## Comparing Young's modulus and elastic constant C12 among crystals that contain zinc

Using VASP 6.6.1 with PBE+D3(BJ), the Young's modulus and elastic constant C12 were calculated for 9 crystals that contain zinc, and the results are gathered in the table.

| crystal | Young's modulus (GPa) | C12 (GPa) |
|---|---|---|
| ZnS (zinc blende) | 86.6 | 63 |
| Zn3Te2Se (P3m1) | 62.1 | 36 |
| Zn2BrN (P3m1) | 43.9 | 56 |
| Zn2IN (P3m1) | 39.6 | 41 |
| Zn2PBr (P3m1) | 38.9 | 48 |
| Zn2PCl (P3m1) | 38.1 | 58 |
| ZnCl2 (P4_2/nmc) | 23.5 | 3 |
| ZnGeBr6 (R3) | 22.4 | 18 |
| ZnSnBr6 (R3) | 21.2 | 15 |

There is a general trend for the Young's modulus to be higher where the elastic constant C12 is higher. Not every crystal follows this pattern. Compare Zn2PCl and Zn3Te2Se, whose elastic constant C12 values are 58 GPa and 36 GPa, respectively. Although the elastic constant C12 of Zn2PCl is higher, its Young's modulus (38.1 GPa) is lower than that of Zn3Te2Se (62.1 GPa).